**Mean nearest-neighbour distance and density of states near the Fermi level for a set of crystals that contain sulfur**

Calculated mean nearest-neighbour distance and density of states near the Fermi level are given for 11 crystals that contain sulfur. The calculations used LDA and were run in Quantum ESPRESSO.

| crystal | mean nearest-neighbour distance (Å) | DOS within 0.2 eV of the Fermi level (states/eV per atom) |
|---|---|---|
| Re2Se3S (P3m1) | 2.462 | 0.67 |
| VS2 (CdI2 type) | 2.308 | 0.65 |
| CaMoS2Cl (I-4m2) | 2.431 | 0.56 |
| FeNiS4 (P2/m) | 2.181 | 0.55 |
| RbCu4S3 (P4/mmm) | 2.406 | 0.45 |
| Nb2S5 (I4/mmm) | 2.300 | 0.44 |
| TlCu4S3 (P4/mmm) | 2.396 | 0.44 |
| KCu4S3 (P4/mmm) | 2.394 | 0.41 |
| BeSnS2 (P-4m2) | 2.259 | 0.29 |
| Ba2ScSbS6 (Fm-3m) | 2.651 | 0.27 |
| Pt2TeSeS2 (Cm) | 2.450 | 0.24 |

Re2Se3S has the highest density of states near the Fermi level in this set (0.67 states/eV per atom). The lowest value is that of Pt2TeSeS2 (0.24 states/eV per atom). Within this set, the density of states near the Fermi level does not follow the mean nearest-neighbour distance in any evident way. A similar mean nearest-neighbour distance does not imply a similar density of states near the Fermi level: VS2 and Nb2S5 have mean nearest-neighbour distances of 2.308 Å and 2.300 Å, but densities of states near the Fermi level of 0.65 states/eV per atom and 0.44 states/eV per atom.